# Values of mean nearest-neighbour distance and density of states near the Fermi level for a set of crystals of three elements

For 13 crystals of three elements, I calculated the mean nearest-neighbour distance and density of states near the Fermi level with LDA in VASP 6.6.1, and the results are in the table below. The mean atomic mass in the table is not a calculated result. It follows directly from the formula.

```
crystal            mean nearest-neighbour distance (Å)  mean atomic mass (u)  DOS within 0.2 eV of the Fermi level (states/eV per atom)
TiNbRu4 (F-43m)                                   2.64                  90.8                                                        1.1
LaRh2Ge2 (I4/mmm)                                 2.59                  98.0                                                        0.5
WMoSi4 (C2/m)                                     2.58                  65.4                                                        0.1
TaNbP2 (Pmm2)                                     2.51                  84.0                                                        0.2
Al4Ni3Ag (Cmmm)                                   2.50                  49.0                                                        0.3
NbAl5Ni4 (P4/mmm)                                 2.49                  46.3                                                        0.4
LiGa2Ni (Heusler)                                 2.49                  51.3                                                        0.2
Al3CuAg (P3m1)                                    2.48                  50.5                                                        0.3
Cr3Co3Ir2 (P-6m2)                                 2.46                  89.7                                                        1.0
ZrHf4N5 (Immm)                                    2.23                  87.5                                                        0.3
V2AlC (P6_3/mmc)                                  2.17                  35.2                                                        0.5
Ti4TaC5 (I4/mmm)                                  2.12                  43.2                                                        0.2
BeSiN2 (P-6m2)                                    1.67                  16.3                                                        0.1
```

TiNbRu4 has the largest mean nearest-neighbour distance in the table, at 2.64 Å, and BeSiN2 the smallest, at 1.67 Å. There is a tendency for a higher mean atomic mass to come with a larger mean nearest-neighbour distance. Against this, ZrHf4N5 has a higher mean atomic mass than Al4Ni3Ag (87.5 u against 49.0 u), while its mean nearest-neighbour distance is smaller: 2.23 Å against 2.50 Å.